Calculated formation energy, band gap, effective electron mass and mean nearest-neighbour distance of crystals that contain tellurium

The table below lists the formation energy, band gap, effective electron mass and mean nearest-neighbour distance of 11 crystals that contain tellurium. All values were calculated with rVV10 in the unnamed plane-wave code.

```
crystal          structure  formation energy (eV/atom)  band gap (eV)  electron mass (mₑ)  mean nearest-neighbour distance (Å)
Te3H8C16        P2_12_12_1                        0.14            1.7                3.73                                1.291
Te4H6C13               P-1                        0.26            1.2                2.01                                1.356
Si2Te3S                 Cm                       −0.13            0.3                0.46                                2.371
Al2Si2TeS             P2/m                       −0.47            1.0                0.35                                2.414
Ga4Te2SeS               Cm                       −0.47            0.3                0.12                                2.508
W3Te2S4                 P1                       −0.58            0.8                0.71                                2.511
Ga4Te3S                 Cm                       −0.40            0.4                0.31                                2.544
WMo3Te5S3               Cm                       −0.41            0.4                0.65                                2.569
Ge6Sn2TeSe6S            Cm                       −0.29            0.7                0.28                                2.628
Ge5Sn2PbTe2Se6          Cm                       −0.27            0.7                0.28                                2.698
GeBi2Te4              R-3m                       −0.19            0.5                0.12                                3.092
```

For the rest of the table the mean effective electron mass was 1.53 mₑ, whereas for the 7 crystals that contain sulfur it was 0.41 mₑ. On the whole, the effective electron mass decreased as the mean nearest-neighbour distance increased, so that crystals with a larger mean nearest-neighbour distance mostly had a smaller effective electron mass. This did not hold for WMo3Te5S3 and Ga4Te2SeS. The mean nearest-neighbour distance of WMo3Te5S3, 2.569 Å, exceeded that of Ga4Te2SeS, 2.508 Å, but the effective electron mass of WMo3Te5S3 was larger, at 0.65 mₑ against 0.12 mₑ. The tendency was also broken by W3Te2S4, whose mean nearest-neighbour distance of 2.511 Å was larger than the 2.371 Å of Si2Te3S, even though its effective electron mass was larger, at 0.71 mₑ compared with 0.46 mₑ for Si2Te3S.